## Maximum shift of a host atom and defect formation energy of hydrogen interstitials in crystals that contain selenium

Listed below are 11 hydrogen interstitials in crystals that contain selenium, each with its maximum shift of a host atom and defect formation energy, all calculated with PET-OMat-S+D3(BJ) as implemented in UPET.

```
crystal     crystal structure                                                                    defect  max. shift of a host atom (Å)  defect formation energy (eV)
GaInSe2                   R3m                                          H interstitial, cell of 29 atoms                          0.667                          0.72
MgCdSe2                  P3m1                                          H interstitial, cell of 37 atoms                          0.653                          1.56
BeSe              zinc blende                                          H interstitial, cell of 55 atoms                          0.643                          2.18
GaIn3Se3S                P3m1                                          H interstitial, cell of 33 atoms                          0.612                          0.75
InSe                    P-6m2  H interstitial, −2% biaxial strain in the (0001) plane, cell of 33 atoms                          0.496                          0.95
HfSnSe4                 P-3m1                                          H interstitial, cell of 25 atoms                          0.371                          0.53
BiSb3Te5Se                 Cm                                          H interstitial, cell of 31 atoms                          0.289                          0.82
Sn2SeS3                  P3m1                                          H interstitial, cell of 25 atoms                          0.138                          0.34
ZrHfSe2S2               P-3m1                                          H interstitial, cell of 25 atoms                          0.098                          0.53
W2SeS3                   P3m1                                          H interstitial, cell of 25 atoms                          0.038                          0.55
WMoSe4                  P-6m2                                          H interstitial, cell of 25 atoms                          0.038                          0.39
```

The H interstitial in BeSe stands at the upper end of the range, with a defect formation energy of 2.18 eV, and the H interstitial in Sn2SeS3 at the lower end, with 0.34 eV. The table shows a broad tendency for the maximum shift of a host atom to follow the defect formation energy: where the defect formation energy is higher, the maximum shift of a host atom is usually larger too. One departure concerns the H interstitial in InSe and the H interstitial in GaInSe2. With a defect formation energy of 0.95 eV, the H interstitial in InSe exceeds the H interstitial in GaInSe2 (0.72 eV), while its maximum shift of a host atom, at 0.496 Å, is smaller than that of the H interstitial in GaInSe2, at 0.667 Å. Another such case is that of the H interstitial in W2SeS3 and the H interstitial in Sn2SeS3. The defect formation energy of the H interstitial in W2SeS3, 0.55 eV, is higher than that of the H interstitial in Sn2SeS3, 0.34 eV, whereas the maximum shift of a host atom of the H interstitial in W2SeS3 (0.038 Å) is smaller than that of the H interstitial in Sn2SeS3 (0.138 Å). Of the crystals in the table, 4 contain sulfur. Their mean defect formation energy is 0.54 eV, while that of the remaining crystals is 1.02 eV.

These defects are neutral. In each case the energy is for atoms exchanged with the pure elements.